## Calculated elastic constant C33, transverse speed of sound and elastic constant C44 of crystals that contain boron

Calculated elastic constant C33, transverse speed of sound and elastic constant C44 are tabulated for 14 crystals that contain boron. Calculations were done with PBEsol in VASP.

| crystal | structure | C33 (GPa) | transverse speed of sound (km/s) | C44 (GPa) |
|---|---|---|---|---|
| WB | I4_1/amd | 607.8 | 3.7 | 240.20 |
| MoB | I4_1/amd | 587.5 | 5.0 | 227.17 |
| LuCo3B2 | P6/mmm | 349.5 | 3.7 | 151.65 |
| B2AsP | P-4m2 | 308.8 | 5.8 | 165.30 |
| Ga3B2P5 | R3m | 255.5 | 4.2 | 61.31 |
| B4Sb2AsP | I-42m | 244.3 | 4.4 | 124.28 |
| GaInBP3 | P3m1 | 218.3 | 3.3 | 44.23 |
| InBAsP | R3m | 212.6 | 3.0 | 42.13 |
| Al2BAs3 | P3m1 | 193.1 | 3.4 | 40.09 |
| CuBSe2 | I-42d | 139.7 | 3.0 | 66.14 |
| InBSb2 | P3m1 | 133.8 | 1.9 | 21.40 |
| SrSnB2O6 | R-3 | 119.8 | 3.3 | 41.58 |
| LiBS2 | I-42d | 83.2 | 4.0 | 57.92 |
| BBiO4 | I-4 | 28.1 | 1.4 | 15.06 |

A higher elastic constant C44 mostly goes with a higher elastic constant C33 here. Against this trend, the elastic constant C33 of LiBS2 (83.2 GPa) is lower than that of Al2BAs3 (193.1 GPa), even though the elastic constant C44 of LiBS2 (57.92 GPa) is higher than that of Al2BAs3 (40.09 GPa).

One more exception concerns CuBSe2 and GaInBP3. The elastic constant C44 is higher for CuBSe2 (66.14 GPa) than for GaInBP3 (44.23 GPa), while the elastic constant C33 of CuBSe2 (139.7 GPa) is lower than that of GaInBP3 (218.3 GPa). The elastic constant C33 ranges from 28.1 GPa for BBiO4 to 607.8 GPa for WB.

These calculations do not establish that every crystal listed can be made. Some of them exist only on paper.